The table below lists 17 point defects in crystals that contain arsenic with their density of states near the Fermi level and substitution energy. All values were calculated with PBE in VASP 6.6.1.

```
crystal     crystal structure                                                            defect  DOS within 0.4 eV of the Fermi level (states/eV per atom)  substitution energy (eV)
ZrHfAs2                 P-6m2                                         P-doped, cell of 32 atoms                                                        0.3                      -0.3
Al3AsN2                  Imm2                                         S-doped, cell of 30 atoms                                                        0.1                      -1.2
MnCuAs                   Pnma                                        Pt-doped, cell of 24 atoms                                                        0.6                      -0.5
LiAg2AsO4               I-42m                                        Pb-doped, cell of 32 atoms                                                        0.1                      -0.8
Al2AsP                  P-3m1                                        Ge-doped, cell of 48 atoms                                                        0.2                       1.3
LiZnFe2As2               P4mm                                        In-doped, cell of 24 atoms                                                        0.6                       1.7
In2SbAs                  P4mm                                        Ge-doped, cell of 32 atoms                                                        0.4                       0.3
MoSiAs                 P4/nmm                                        Sb-doped, cell of 24 atoms                                                        0.5                       2.4
Na2Re2AsP                P4mm  S-doped, +3% biaxial strain in the (001) plane, cell of 24 atoms                                                        0.5                       0.4
CaAl2InAs                P3m1                                        Pb-doped, cell of 30 atoms                                                        0.4                       0.5
GaAs                NiAs type                                        Sn-doped, cell of 36 atoms                                                        0.5                       0.1
CrNiAs                  P-62m                                        Si-doped, cell of 27 atoms                                                        0.6                      -0.5
ScBAs2                     Cm                                        Sn-doped, cell of 36 atoms                                                        0.3                       2.6
Ga2InSb2As               P3m1                                        Te-doped, cell of 24 atoms                                                        0.1                      -0.3
Li2Mg3As2S             P4/mmm                                        Ge-doped, cell of 32 atoms                                                        0.2                       1.5
Cu3AsSe4                I-42m                                         W-doped, cell of 32 atoms                                                        0.4                       0.2
CaNi2As2               I4/mmm                                         P-doped, cell of 25 atoms                                                        0.5                      -0.5
```

In this table, the substitution energy and the density of states near the Fermi level show no clear relation. Of all crystals here, S-doped Al3AsN2 comes out with the lowest substitution energy, -1.2 eV. At the other end is Sn-doped ScBAs2, with 2.6 eV. These are neutral defects. Their energies are calculated for atoms exchanged with the pure elements.